The transverse speed of sound and shear modulus of 17 crystals that contain hafnium were calculated with MACE-MPA-0 in MACE, and the results are collected in the following table.

```
crystal            structure  transverse speed of sound (km/s)  shear modulus (GPa)
Zr3Hf3O2                  P1                              2.42                 57.5
Sr2ZrHfO6               Pmm2                              3.12                 59.9
Mg4HfTiO8               C2/m                              3.97                 73.2
SrHfO3      cubic perovskite                              3.67                 98.9
ZrHf2TiN4                 Cm                              3.64                133.9
ZrHfTi2N4               C2/m                              4.05                132.8
BaSrHfSnO6              P4mm                              3.54                 89.6
ZrHfTiNbO8              Pmmm                              3.74                 84.9
Sr2ZrHfO6             P2_1/c                              3.68                 86.2
HfGeO4                  C2/m                              2.06                 28.4
KScHf2O6                Amm2                              3.18                 64.1
HfO2                    Pa-3                              3.22                104.7
ZrHf3AsC3               Pmmm                              3.42                124.2
ZrHfInTlO6                Cm                              1.90                 19.7
Zr2HfN3                 P2/m                              3.71                127.6
ZrHf2Sn3N8                P1                              1.76                 21.8
HfTi3Se8                C2/m                              2.41                 33.6
```

A higher shear modulus is, for most entries, accompanied by a higher transverse speed of sound. Compared with Mg4HfTiO8, ZrHf3AsC3 combines a higher shear modulus (124.2 GPa versus 73.2 GPa) with a lower transverse speed of sound (3.42 km/s versus 3.97 km/s), contrary to the tendency stated above.